In this example we look at 7 films with (0001) faces. For each of them the table gives the mean nearest-neighbour distance and surface energy, all calculated with CHGNet 0.3.0 using the chgnet package.

| crystal | crystal structure | film | mean nearest-neighbour distance (Å) | surface energy (J/m²) |
|---|---|---|---|---|
| Ti2O3(0001) | R-3c | 4.6 Å | 1.8781 | 0.809 |
| Ni(0001) | hcp | 12.1 Å | 2.4680 | 1.714 |
| Al(0001) | P6_3/mmc | 4.6 Å | 2.8378 | 0.426 |
| Cs(0001) | hcp | 4.4 Å | 5.5217 | 0.011 |
| Zn(0001) | hcp | 10.2 Å | 2.6644 | 0.252 |
| Ti(0001) | hcp | 6.9 Å | 2.7680 | 0.640 |
| Cu(0001) | hcp | 8.2 Å | 2.5221 | 0.842 |

Reading down the column, we find that the mean nearest-neighbour distance is largest for Cs(0001), at 5.5217 Å, and smallest for Ti2O3(0001), at 1.8781 Å. As a rule of thumb for this table, a higher surface energy mostly comes with a smaller mean nearest-neighbour distance, even if not every pair of crystals follows it. We should not expect the rule to hold for every pair. For Ni(0001) and Ti2O3(0001), the surface energy values are 1.714 J/m² and 0.809 J/m², so Ni(0001) has the higher one, but the mean nearest-neighbour distance values are 2.4680 Å and 1.8781 Å, and the mean nearest-neighbour distance of Ni(0001) is larger.